### Lattice parameter c, formation energy and net spin moment per atom for a set of crystals of space group P4/mbm that contain indium

Calculated with PBE+U in VASP 6.6.1, the lattice parameter c, formation energy and net spin moment per atom of 9 crystals of space group P4/mbm that contain indium are collected in the table below.

| crystal | c (Å) | formation energy (eV/atom) | net moment per atom (μB) |
|---|---|---|---|
| Gd2InAg2 | 4.01 | −0.36 | 3.032 |
| Eu2Zn2In | 4.19 | −0.29 | 2.929 |
| Eu2InNi2 | 4.29 | −0.18 | 2.809 |
| EuIn2Co9 | 4.93 | 0.05 | 0.476 |
| EuIn2Co4Ni5 | 4.80 | −0.05 | 0.060 |
| Eu2InSi2 | 4.73 | −0.42 | 0.000 |
| Gd2InPd2 | 3.79 | −0.81 | 0.000 |
| Gd2InGe2 | 4.24 | −0.69 | 0.000 |
| GdIn2Cu9 | 5.02 | −0.13 | 0.000 |

Of all entries, GdIn2Cu9 has the largest lattice parameter c at 5.02 Å, while Gd2InPd2 has the smallest at 3.79 Å. By and large, formation energy increases along with lattice parameter c across these crystals. Against the tendency, Eu2InSi2 shows a larger lattice parameter c than Eu2Zn2In (4.73 Å vs. 4.19 Å), while its formation energy is lower (−0.42 eV/atom vs. −0.29 eV/atom).